# Calculated volume per atom and maximum zone-centre phonon frequency without LO shift of crystals with the zinc-blende structure

Using SIESTA 5.4.2 and PW91, we calculated the volume per atom and maximum zone-centre phonon frequency without LO shift for 8 crystals with the zinc-blende structure, and the table shows the results.

```
crystal  volume per atom (Å³)  max. phonon at Γ, no LO shift (cm⁻¹)
InN                      16.5                                426.76
AlAs                     23.9                                350.36
GaAs                     24.2                                252.52
CdS                      25.6                                234.50
InP                      26.8                                291.00
CdSe                     29.2                                164.36
InAs                     29.8                                204.21
InSb                     36.7                                169.99
```

Look down the table and a trend appears: crystals whose volume per atom is larger usually have a maximum zone-centre phonon frequency without LO shift that is lower. The trend does not hold for InP and GaAs. With 26.8 Å³ against 24.2 Å³, InP is the one whose volume per atom is larger, but its maximum zone-centre phonon frequency without LO shift is higher (291.00 cm⁻¹ against 252.52 cm⁻¹).

Of all the crystals here, InSb has the largest volume per atom (36.7 Å³) and InN the smallest (16.5 Å³). Down the group, the volume per atom climbs steadily: InN 16.5 Å³, InP 26.8 Å³, InAs 29.8 Å³, InSb 36.7 Å³.